What follows is a table of net spin moment per atom and density of states near the Fermi level for 10 films with (110) faces that contain iron, computed with LDA in VASP. For the structures themselves, a prior relaxation with PBE was used.

| crystal | crystal structure | film | net moment per atom (μB) | DOS within 0.2 eV of the Fermi level (states/eV per atom) |
|---|---|---|---|---|
| FeCo(110) | CsCl type | 12.1 Å | 2.2 | 0.828 |
| Fe(110) | bcc | 22.0 Å | 2.2 | 1.111 |
| MnFeCoPt(110) | P4mm | 8.2 Å | 2.2 | 0.835 |
| AlFe3(110) | Fm-3m | 6.1 Å | 1.7 | 1.105 |
| Fe2NiRu(110) | P4/mmm | 8.4 Å | 1.6 | 1.743 |
| FeCoPd2(110) | Pmmm | 8.8 Å | 1.4 | 1.113 |
| Fe3Si(110) | Fm-3m | 9.9 Å | 1.3 | 1.006 |
| FeCoNi2B2(110) | Fmm2 | 7.3 Å | 0.6 | 0.999 |
| TiFe2Mo(110) | P4/mmm | 8.3 Å | 0.1 | 1.194 |
| ScTaFeCo(110) | P4mm | 8.7 Å | 0.0 | 0.788 |

There's no obvious connection between net spin moment per atom and density of states near the Fermi level in these numbers.